# Crystals of space group Cm that contain phosphorus: band gap and effective hole mass

The table lists the band gap and effective hole mass of 6 crystals of space group Cm that contain phosphorus, calculated with revPBE in GPAW. Before the calculations, the structures were relaxed using PBEsol. The mean atomic mass depends only on the formula and is therefore not a calculated result. These results do not indicate whether every listed crystal can be made. Some of the crystals exist only on paper.

| crystal | band gap (eV) | hole mass (mₑ) | mean atomic mass (u) |
|---|---|---|---|
| Al3Ga2AsP4 | 1.623 | 0.280 | 42 |
| Ga7As3P4 | 1.366 | 0.173 | 60 |
| Ga5BP6 | 1.254 | 0.256 | 45 |
| Ga5As3P2 | 1.130 | 0.147 | 64 |
| Ga5InAs3P3 | 0.832 | 0.177 | 65 |
| Ga4In2As3P3 | 0.677 | 0.150 | 69 |

The effective hole mass and the mean atomic mass tend to change in opposite directions: crystals with a larger effective hole mass mostly have a lower mean atomic mass. The trend is broken by Ga5InAs3P3 and Ga7As3P4. With 0.177 mₑ, Ga5InAs3P3 has a larger effective hole mass than Ga7As3P4 with 0.173 mₑ, but the mean atomic mass of Ga5InAs3P3 (65 u) is higher than that of Ga7As3P4 (60 u).